Single layers: energy above the bulk and ionisation energy

The table below lists the energy above the bulk and ionisation energy of 15 single layers, calculated with r2SCAN+D3(BJ) in GPAW.

```
crystal,energy above the bulk (J/m²),ionisation energy (eV)
SiH,0.159,5.263
AgNO2,0.588,6.470
PtSeS,0.414,6.180
In6Te2Se3S,0.222,6.043
HfTiSe2S2,0.356,5.873
Ga3In3Se4S2,0.249,6.190
InS,0.261,6.657
HfTi2Se6,0.386,5.476
ScAlCl6,0.171,8.409
CrGeTe3,0.325,5.160
SnSeS,0.279,6.478
B2AsN,0.079,5.404
As2O3,0.196,6.310
PtSn2S6,0.310,6.637
GeSnSe4,0.306,6.077
```

Of the crystals in the table, ScAlCl6 has the highest ionisation energy (8.409 eV) and CrGeTe3 the lowest ionisation energy (5.160 eV). The energy above the bulk and the ionisation energy do not appear to be related in any clear way for these crystals.